**Crystals of space group P2_1: calculated density and volume per atom**

Below we give the density and volume per atom for 12 crystals of space group P2_1, as calculated with PET-OMAD-S in UPET 0.3.1. The mean atomic mass column reflects the composition only and is not a result of the calculations.

| crystal | density (g/cm³) | volume per atom (Å³) | mean atomic mass (u) |
|---|---|---|---|
| IrMoGe2 | 12.2 | 14.800 | 108.4 |
| CoIrSiGe | 11.6 | 12.579 | 88.0 |
| FePdAs2Se2 | 7.8 | 16.693 | 78.3 |
| GaInSeS | 5.4 | 22.626 | 73.9 |
| HfSnS4 | 5.6 | 21.130 | 70.9 |
| PdRuSi2 | 8.4 | 13.081 | 65.9 |
| NiPdSi2 | 7.3 | 12.638 | 55.3 |
| Co2SiGe | 8.1 | 11.211 | 54.6 |
| ZrMoO4 | 6.4 | 10.813 | 41.9 |
| CrWO6 | 5.3 | 12.991 | 41.5 |
| SnSiO4 | 3.3 | 17.492 | 35.1 |
| MgZnSi2N4 | 4.0 | 10.466 | 25.2 |

- With 12.2 g/cm³, IrMoGe2 reaches the highest density of the set. SnSiO4 marks the other end with 3.3 g/cm³.
- A higher mean atomic mass mostly goes with a higher density in this set.
- One exception is GaInSeS: its mean atomic mass is higher than that of Co2SiGe (73.9 u against 54.6 u), yet its density is lower (5.4 g/cm³ against 8.1 g/cm³).
- A larger volume per atom explains why GaInSeS is less dense than Co2SiGe even with heavier atoms. Its 22.626 Å³ per atom exceeds the 11.211 Å³ of Co2SiGe, and density depends on mean atomic mass divided by volume per atom.
- For the 3 entries that contain germanium, the average density comes to 10.6 g/cm³, while the remaining entries average 5.9 g/cm³.